# A comparison of density, bulk modulus and volume per atom among crystals that contain bismuth

For 9 crystals that contain bismuth, the density, bulk modulus and volume per atom were calculated with PBEsol using VASP 6.6.1, and the results are collected in the following table.

| crystal | structure | density (g/cm³) | bulk modulus (GPa) | volume per atom (Å³) |
|---|---|---|---|---|
| YBiO3 | P3m1 | 8.0 | 132.9 | 14.3 |
| LiPd2Bi | Heusler | 10.6 | 100.6 | 16.8 |
| NiBiSe | P2_13 | 9.9 | 98.9 | 19.4 |
| Bi4TeSeO4 | Cmmm | 9.6 | 83.3 | 19.1 |
| AlGa5BiAs5 | P3m1 | 5.5 | 63.0 | 24.1 |
| GeBiTe2 | P2/m | 7.6 | 53.5 | 29.5 |
| Al4Bi2SbAs | P-4m2 | 5.2 | 51.8 | 28.8 |
| Li6BiSb | R-3m | 4.4 | 32.1 | 17.7 |
| NaMgBi | P4/nmm | 5.0 | 25.9 | 28.5 |

Of the crystals listed, LiPd2Bi has the highest density (10.6 g/cm³), while the lowest density belongs to Li6BiSb (4.4 g/cm³). In these crystals, a higher bulk modulus generally goes along with a higher density. A counterexample is provided by YBiO3, whose bulk modulus of 132.9 GPa is higher than the 98.9 GPa of NiBiSe, while its density of 8.0 g/cm³ is lower than that of NiBiSe, which is 9.9 g/cm³.